## Calculated ionisation energy and minimum direct gap of sheets that contain sulfur

The following table reports calculated ionisation energy and minimum direct gap for 13 sheets that contain sulfur. The calculations were made with HSE03, and VASP was used throughout. The crystal structures had previously been relaxed with PBE+D3(BJ), and these calculations were made on the relaxed structures.

| crystal | form | ionisation energy (eV) | minimum direct gap (eV) |
|---|---|---|---|
| GaS | single layer | 6.739 | 3.49 |
| Al2SeS | single layer | 6.483 | 3.31 |
| SnS2 | 3 layers | 7.143 | 2.36 |
| MoS2 | turned 180°, S over S | 6.010 | 2.22 |
| HfSeS | 4 layers | 6.115 | 2.13 |
| GaInSeS | 2 layers | 6.215 | 1.90 |
| Bi2S3 | single layer | 6.774 | 1.89 |
| Sb2S3 | single layer | 6.448 | 1.78 |
| ZrSnS4 | single layer | 7.047 | 1.62 |
| PtS2 | 3 layers | 5.756 | 1.60 |
| Hf2TiSnS8 | single layer | 6.818 | 1.56 |
| Hf2TiS6 | 2 layers | 6.531 | 1.17 |
| TiS2 | single layer | 5.964 | 0.96 |

The minimum direct gap ranges from 0.96 eV for TiS2 to 3.49 eV for GaS. No clear relation between the minimum direct gap and the ionisation energy can be discerned in this table.